Calculations with LDA in SIESTA supplied the work function and maximum atomic spin moment shown here for 9 sheets that contain vanadium. Before the calculations, each structure was relaxed with PBE+D3(BJ).

```
crystal            form  work function (eV)  max. spin moment of an atom (μB)
HfVSe4     single layer               5.564                              1.17
VSnS4      single layer               6.163                              0.66
HfVS4          2 layers               6.029                              0.94
Zr2HfVSe8      2 layers               5.686                              1.19
HfVTe4         2 layers               5.033                              1.51
VBrO       single layer               5.045                              1.92
Hf2VSe6    single layer               5.755                              1.19
VSn4S10    single layer               6.225                              0.94
ZrHfVSe6       2 layers               5.821                              1.88
```

In general, a larger work function goes with a smaller maximum atomic spin moment in this table. For ZrHfVSe6 (work function 5.821 eV, maximum atomic spin moment 1.88 μB) and HfVSe4 (work function 5.564 eV, maximum atomic spin moment 1.17 μB), the tendency fails: the larger work function belongs to ZrHfVSe6, yet its maximum atomic spin moment is larger.